Calculations with LDA in VASP 6.6.1 give the bulk modulus, lattice parameter a, density and band gap of the 6 crystals with the zinc-blende structure that contain carbon listed here.

```
crystal  bulk modulus (GPa)  a (Å)  density (g/cm³)  band gap (eV)
WC                    288.5  4.647            12.97           0.00
TaC                   246.8  4.772            11.80           0.00
HfC                   173.4  4.961            10.37           0.21
ZrC                   159.9  5.019             5.42           0.37
TiC                   181.2  4.652             3.95           0.30
SiC                   227.5  4.340             3.26           1.29
```

Going down a group of the periodic table does not change the band gap in a single direction here: TiC 0.30 eV, ZrC 0.37 eV, HfC 0.21 eV. As a rule, a larger band gap goes with a lower density, though the pattern is not strict. The trend does not hold everywhere. Compared with TiC, ZrC has a larger band gap (0.37 eV against 0.30 eV), but its density is higher (5.42 g/cm³ against 3.95 g/cm³). Band gaps calculated with LDA are usually smaller than measured ones. Measured volumes are usually slightly larger than those from LDA, and measured densities correspondingly slightly lower.